Here are 14 point defects in crystals that contain tellurium together with their defect formation energy, maximum shift of a host atom and outward shift of the neighbours. These values are calculated, not measured: the method is MACE-MPA-0, and the program is MACE 0.3.16.

```
crystal      crystal structure                                                       defect  defect formation energy (eV)  max. shift of a host atom (Å)  mean outward shift of neighbours (Å)
GeSnSb4Te8                 P-1            Ge-on-Sb antisite (site 2 of 2), cell of 28 atoms                         0.040                           0.16                                -0.085
Bi2Te2Se                     –                   Te-on-Se antisite, sheet, cell of 35 atoms                         0.484                           0.10                                 0.096
ZrTe5                        –  Te vacancy (next to 4 Te and 2 Zr), sheet, cell of 35 atoms                         0.601                           0.12                                -0.017
Bi2Sb2Te5S                   –     Sb-on-Te antisite (site 1 of 5), sheet, cell of 20 atoms                         0.693                           0.19                                -0.078
GeTe                 rock salt                          Te-on-Ge antisite, cell of 32 atoms                         0.800                           0.06                                 0.060
BiSbTeSe2                    –  Se vacancy (next to 2 Bi and 1 Sb), sheet, cell of 19 atoms                         1.364                           0.21                                -0.055
GeBi2Te2Se2                  –            Te vacancy (6-fold site), sheet, cell of 27 atoms                         1.419                           0.48                                -0.202
BiSbTe3                      –                          Sb vacancy, sheet, cell of 19 atoms                         1.447                           0.91                                 0.201
Pb4TeSeS2                  R3m                   Pb vacancy (next to 6 S), cell of 31 atoms                         1.573                           0.17                                 0.140
Hf3Te3Se2S                   –            Te vacancy (site 2 of 3), sheet, cell of 26 atoms                         1.854                           0.27                                 0.261
HgCdTe2                    R3m                          Te-on-Cd antisite, cell of 28 atoms                         1.872                           0.57                                 0.128
Cd4TeSe3                  P3m1                                 Te vacancy, cell of 31 atoms                         2.283                           0.70                                -0.334
Al4TeSeS2                    –             S vacancy (site 2 of 2), sheet, cell of 31 atoms                         2.887                           0.56                                -0.310
Y8SbAs3Te4                R-3m   Sb-on-Y antisite (next to 3 As and 3 Te), cell of 32 atoms                         3.368                           0.20                                 0.084
```

As a rule, maximum shift of a host atom and defect formation energy move together in this table. A larger maximum shift of a host atom tends to come with a higher defect formation energy, though not in every case. Compare the Sb vacancy in BiSbTe3 and the Sb-on-Y antisite in Y8SbAs3Te4. The Sb vacancy in BiSbTe3 has the larger maximum shift of a host atom, 0.91 Å against 0.20 Å. But its defect formation energy, 1.447 eV, is lower than the 3.368 eV of the Sb-on-Y antisite in Y8SbAs3Te4. The defect formation energy ranges from 0.040 eV for the Ge-on-Sb antisite in GeSnSb4Te8 up to 3.368 eV for the Sb-on-Y antisite in Y8SbAs3Te4. The 3 crystals that contain germanium have a mean defect formation energy of 0.753 eV. For the others, the mean is 1.675 eV. Each defect is neutral, and any atom added or removed is exchanged with its pure element.